**Table of defect formation energy and maximum gap near the Fermi level for point defects in crystals that contain tungsten**

Listed below are 7 point defects in crystals that contain tungsten. For each, the defect formation energy and maximum gap near the Fermi level were obtained by calculation with PBEsol in VASP.

```
crystal	crystal structure	defect	defect formation energy (eV)	max. gap near the Fermi level (eV)
CaWO4	I4_1/a	O vacancy, cell of 23 atoms	5.5	2.44
WMo2Se6	–	Se-on-Mo antisite (site 1 of 2), sheet, cell of 27 atoms	5.2	0.60
WTeSe	–	W vacancy, sheet, cell of 35 atoms	4.4	0.52
W2MoS6	–	S vacancy (next to 2 Mo and 1 W), sheet, cell of 26 atoms	3.0	1.04
WMoO6	P4/nmm	O vacancy (next to 1 Mo), cell of 31 atoms	2.3	0.30
W3MoO12	P4	H interstitial, cell of 33 atoms	2.3	0.82
WMo2S6	–	W-on-Mo antisite, sheet, cell of 36 atoms	0.2	1.76
```

With respect to the defect formation energy, the extremes are the O vacancy in CaWO4 at 5.5 eV and the W-on-Mo antisite in WMo2S6 at 0.2 eV. A relation between the defect formation energy and the maximum gap near the Fermi level is not apparent from these data.

Each defect is neutral, and its energy is computed for atoms exchanged with the pure elements.